We calculated band gaps for 10 crystals of space group I-4m2 that contain arsenic with LDA, using Quantum ESPRESSO, and put the results in the table below. The geometries come from an earlier relaxation with PBEsol. The mean atomic mass is fixed by the formula alone and isn't an output of the calculations.

```
crystal      mean atomic mass (u)  band gap (eV)
B3AsP2                       28.2           1.01
Al5As3P2                     42.2           1.30
AlGa4As4P                    63.7           0.76
AlIn2AsP2                    65.6           0.71
GaIn2AsP2                    72.7           0.23
In5AsP2N2                    73.9           0.00
BaCoNiAs2                    81.0           0.00
GaIn4As4P                    86.0           0.00
Ga4InSb3As2                  90.9           0.00
BaCoPtAs2                   108.2           0.00
```

Band gap and mean atomic mass mostly pull in opposite directions in this table. Al5As3P2 and B3AsP2 don't follow the trend. The band gap of Al5As3P2 is 1.30 eV, that of B3AsP2 1.01 eV, yet Al5As3P2 has the higher mean atomic mass: 42.2 u against 28.2 u. Of the crystals listed, 3 contain aluminium. Their band gap averages 0.92 eV, against 0.18 eV for the remaining ones.